## Crystals of two elements: calculated basal-plane thermal expansion coefficient at 300 K, elastic constant C11 and bulk modulus

For 7 crystals of two elements, the table gives the basal-plane thermal expansion coefficient at 300 K, elastic constant C11 and bulk modulus. These values come from calculations with PET-OMAD-S, carried out in UPET 0.3.1. The column for mean atomic mass is determined by the formula alone, not by the calculations.

| crystal | structure | basal-plane thermal expansion coefficient at 300 K (×10⁻⁶/K) | mean atomic mass (u) | C11 (GPa) | bulk modulus (GPa) |
|---|---|---|---|---|---|
| CO2 | I-42d | 9.84 | 15 | 314.53 | 145.8 |
| WMo3 | P4/mmm | 5.35 | 118 | 433.04 | 268.9 |
| Al2O3 | R-3c | 4.91 | 20 | 458.59 | 236.8 |
| CoBi | NiAs type | 18.98 | 134 | 171.95 | 114.6 |
| WSi2 | P6_222 | 8.20 | 80 | 409.41 | 215.1 |
| NbAl | I4_1/amd | 12.51 | 60 | 185.61 | 134.4 |
| NbGa3 | I4/mmm | 15.05 | 76 | 205.34 | 122.6 |

The basal-plane thermal expansion coefficient at 300 K spans from 4.91 ×10⁻⁶/K for Al2O3 up to 18.98 ×10⁻⁶/K for CoBi. The basal-plane thermal expansion coefficient at 300 K and the elastic constant C11 tend to run against each other. Where the basal-plane thermal expansion coefficient at 300 K is larger, the elastic constant C11 is mostly lower. NbGa3 does not fit this tendency: its basal-plane thermal expansion coefficient at 300 K is larger than that of NbAl (15.05 ×10⁻⁶/K against 12.51 ×10⁻⁶/K), yet its elastic constant C11 is higher (205.34 GPa against 185.61 GPa).